### Survey of density of states near the Fermi level and density in crystals of space group P3m1

We ran LDA calculations in SIESTA for 12 crystals of space group P3m1. The table gives the resulting density of states near the Fermi level and density for each of them.

| crystal | DOS within 0.2 eV of the Fermi level (states/eV per atom) | density (g/cm³) |
|---|---|---|
| HfTaCN | 0.6 | 14.173 |
| TaMoTe2Se2 | 0.5 | 8.510 |
| MoPbSe4 | 0.7 | 7.630 |
| GaGe2BiTe5 | 0.4 | 7.051 |
| NbPI | 1.1 | 6.336 |
| In3Ag7 | 0.3 | 10.089 |
| ZrNb3Al2C2 | 0.4 | 6.322 |
| ZrTaCN | 0.7 | 10.757 |
| HfMoSi | 0.5 | 9.895 |
| HfNbSi | 0.6 | 9.181 |
| Ti3Ge2SnC2 | 0.5 | 5.327 |
| NiCuSn | 0.5 | 8.992 |

- Across this set, knowing the density of states near the Fermi level of a crystal says little about its density.
- The highest density belongs to HfTaCN and the lowest density to Ti3Ge2SnC2, with 14.173 g/cm³ and 5.327 g/cm³ respectively.
- Splitting the table helps here: crystals that contain tantalum (3 of them) average 11.147 g/cm³ in density, the remaining ones 7.869 g/cm³.

LDA usually gives volumes slightly smaller than measured, so densities come out slightly too high.